**Mean nearest-neighbour distance and surface energy for a set of films with (100) faces**

The table below lists the mean nearest-neighbour distance and surface energy of 18 films with (100) faces, all calculated with PBE in GPAW 26.7.0.

| crystal | crystal structure | film | mean nearest-neighbour distance (Å) | surface energy (J/m²) |
|---|---|---|---|---|
| LaTi2TaO8(100) | I-4m2 | 10.6 Å | 1.879 | 0.2 |
| YTaO4(100) | I-4m2 | 8.0 Å | 1.981 | 0.6 |
| ZrHfO4(100) | Pmmn | 3.6 Å | 1.994 | 0.8 |
| Sr2TiSnO6(100) | I4/m | 5.7 Å | 2.025 | 0.8 |
| SnO2(100) | rutile | 9.7 Å | 2.051 | 1.1 |
| Ge5C(100) | Imm2 | 7.6 Å | 2.137 | 0.8 |
| Co2ReWP2(100) | Pmn2_1 | 7.6 Å | 2.274 | 2.4 |
| YCoCuP2(100) | I-4m2 | 5.8 Å | 2.375 | 1.4 |
| SrNi2Ge2(100) | I4/mmm | 8.4 Å | 2.489 | 1.0 |
| MoSiGe(100) | I4mm | 6.6 Å | 2.579 | 2.2 |
| ZrGe(100) | Pnma | 7.1 Å | 2.669 | 2.0 |
| Na3Ag2Cl5(100) | C2/m | 22.9 Å | 2.709 | 0.4 |
| Sr2LaTaAs4(100) | C2/m | 21.4 Å | 2.815 | 1.1 |
| AlSb(100) | I-4m2 | 8.2 Å | 2.819 | 0.5 |
| CsLiBr2(100) | P4/nmm | 15.7 Å | 2.823 | 0.1 |
| HfAl3(100) | I4/mmm | 8.0 Å | 2.833 | 1.7 |
| K2PbPCl(100) | Cmmm | 13.1 Å | 3.017 | 0.0 |
| SrCa2MgPb2(100) | Pmn2_1 | 7.6 Å | 3.092 | 0.5 |

The mean nearest-neighbour distance ranges from 1.879 Å for LaTi2TaO8(100) up to 3.092 Å for SrCa2MgPb2(100). The mean nearest-neighbour distance and the surface energy do not appear to be related in any clear way for these crystals. Although the mean nearest-neighbour distance of Sr2LaTaAs4(100) (2.815 Å) is close to that of CsLiBr2(100) (2.823 Å), the surface energy is 1.1 J/m² for Sr2LaTaAs4(100) and 0.1 J/m² for CsLiBr2(100).